**Crystals of space group P4/mmm that contain sulfur with their calculated lattice parameter c and bulk modulus**

Listed are 11 crystals of space group P4/mmm that contain sulfur and their lattice parameter c and bulk modulus. The calculations used r2SCAN and were carried out in VASP.

```
crystal    c (Å)  bulk modulus (GPa)
TiSF2      4.621              104.70
SnSF2      4.741               70.16
HfSF2      4.824              107.22
ZrSF2      4.880               96.73
Pt2SeS     5.157              154.63
GaInS2     5.431               69.16
CdHgS2     5.505               80.03
Al2TeS     5.553               64.34
SrCaS2     5.889               56.26
Sn3PbSe3S  6.002               55.22
Sn2TeS     6.134               48.79
```

In most pairs of crystals, the one with the larger lattice parameter c has the lower bulk modulus. Not every crystal fits. Pt2SeS has the larger lattice parameter c (5.157 Å, against 4.741 Å for SnSF2) but the higher bulk modulus (154.63 GPa, against 70.16 GPa). Pt2SeS has the highest bulk modulus in the table, 154.63 GPa. The lowest bulk modulus belongs to Sn2TeS, at 48.79 GPa.